### Calculated density, volume per atom and formation energy of crystals of space group P-6m2 that contain sulfur

For this exercise I calculated the density, volume per atom and formation energy of 10 crystals of space group P-6m2 that contain sulfur with PBE, running VASP, and collected the results in the table below. The mean atomic mass column is taken from the formula, not from the calculations.

```
crystal    density (g/cm³)  mean atomic mass (u)  volume per atom (Å³)  formation energy (eV/atom)
Ca2SeS                 2.6                 47.80                  30.4                     -1.9563
Sc2Se2S                3.7                 55.98                  25.4                     -1.5279
Lu2BeP2S               5.3                 75.49                  23.9                     -0.9765
BaSrGe2S6              4.0                 56.26                  23.6                     -0.8606
ScTaS2                 6.0                 72.51                  20.1                     -0.9567
NaLiS2                 2.0                 23.51                  19.8                     -0.8515
Al4P2S3                2.6                 29.56                  19.0                     -0.4697
ZrIn2S2N2              5.4                 59.00                  18.2                     -0.3689
Lu2ZrS2N2              7.0                 76.19                  18.2                     -1.4758
Ag6CS                  8.2                 86.41                  17.5                      0.6528
```

Of all entries, Ca2SeS has the largest volume per atom, at 30.4 Å³, and Ag6CS the smallest, at 17.5 Å³. As a rule, where the formation energy is higher, the volume per atom is smaller. There are exceptions, such as BaSrGe2S6 and Lu2ZrS2N2: BaSrGe2S6 has the higher formation energy (-0.8606 eV/atom against -1.4758 eV/atom), yet its volume per atom is larger (23.6 Å³ against 18.2 Å³).